### Results for crystals that contain oxygen: minimum direct gap and volume per atom

Here are the minimum direct gap and volume per atom of 7 crystals that contain oxygen. None of these values is taken from experiment: each comes from my own r2SCAN+rVV10 calculation in VASP.

| crystal | structure | minimum direct gap (eV) | volume per atom (Å³) |
|---|---|---|---|
| ZrO2 | Pca2_1 | 4.48 | 11.3 |
| SrO | P4/nmm | 4.21 | 16.2 |
| HfSnO3 | R-3 | 3.50 | 16.9 |
| SnPbO3 | P4mm | 3.09 | 13.6 |
| Bi2O3 | Fd-3m | 2.84 | 17.3 |
| ZnO | P4_2/mnm | 1.15 | 12.3 |
| Zn3GeO4 | R3m | 0.99 | 12.1 |

The minimum direct gap and the volume per atom do not appear to be related in any clear way here. The volume per atom is largest for Bi2O3, with 17.3 Å³, and smallest for ZrO2, with 11.3 Å³.